**Computed elastic constant C11 and longitudinal speed of sound of crystals that contain tantalum**

The table lists elastic constant C11 and longitudinal speed of sound for 13 crystals that contain tantalum. All values were calculated with PET-OMat-S in UPET 0.3.1.

| crystal | C11 (GPa) | longitudinal speed of sound (km/s) |
|---|---|---|
| TaGaSi (P3_212) | 261.44 | 5.2 |
| HfTaSi2 (R-3m) | 201.74 | 4.6 |
| TiTaSi (P-62m) | 304.97 | 5.8 |
| TaSi5C6 (P3m1) | 415.66 | 8.8 |
| TaN (NiAs type) | 581.61 | 6.2 |
| TaCrN2 (P4/mmm) | 404.41 | 6.1 |
| TaCd3 (Cu3Au type) | 137.92 | 3.9 |
| TiTa2Co9 (P4/mmm) | 301.56 | 5.8 |
| TaB2 (P6/mmm) | 593.91 | 6.8 |
| Ti3Ta3Al2 (R32) | 197.97 | 4.7 |
| TaMnSi (P-62m) | 341.34 | 5.7 |
| TaCu2Ru (P4/mmm) | 286.90 | 4.9 |
| TaW (CsCl type) | 336.52 | 4.3 |

The elastic constant C11 is highest for TaB2 and lowest for TaCd3, at 593.91 GPa and 137.92 GPa respectively. As a rule, the entries with a higher elastic constant C11 are also those with a higher longitudinal speed of sound. Compare TaW with TaGaSi. TaW has the higher elastic constant C11, 336.52 GPa against 261.44 GPa, and still its longitudinal speed of sound of 4.3 km/s is lower than the 5.2 km/s of TaGaSi.